This table gives band gap, electron affinity and ionisation energy for 6 sheets that contain oxygen. Calculations done in GPAW at the HSE06@PBE level. Structures were relaxed beforehand with a different method, PBE+D3(BJ).

| crystal | form | band gap (eV) | electron affinity (eV) | ionisation energy (eV) |
|---|---|---|---|---|
| MgH2O2 | 3 layers | 5.029 | 0.850 | 5.9 |
| YIO | 2 layers | 4.626 | 2.223 | 6.8 |
| HfO2 | single layer | 6.723 | 2.413 | 9.1 |
| BiClO | single layer | 3.783 | 4.388 | 8.2 |
| PtO2 | 3 layers | 2.918 | 5.173 | 8.1 |
| SnO2 | 2 layers | 3.773 | 5.840 | 9.6 |

SnO2 has the largest electron affinity in the table, 5.840 eV. MgH2O2 has the smallest, 0.850 eV. Trend: larger band gap, smaller electron affinity. It holds for most rows, not all. Not all pairs follow. For HfO2, band gap is 6.723 eV and electron affinity is 2.413 eV. For MgH2O2, band gap is 5.029 eV and electron affinity is 0.850 eV. So the larger band gap comes with the larger electron affinity here.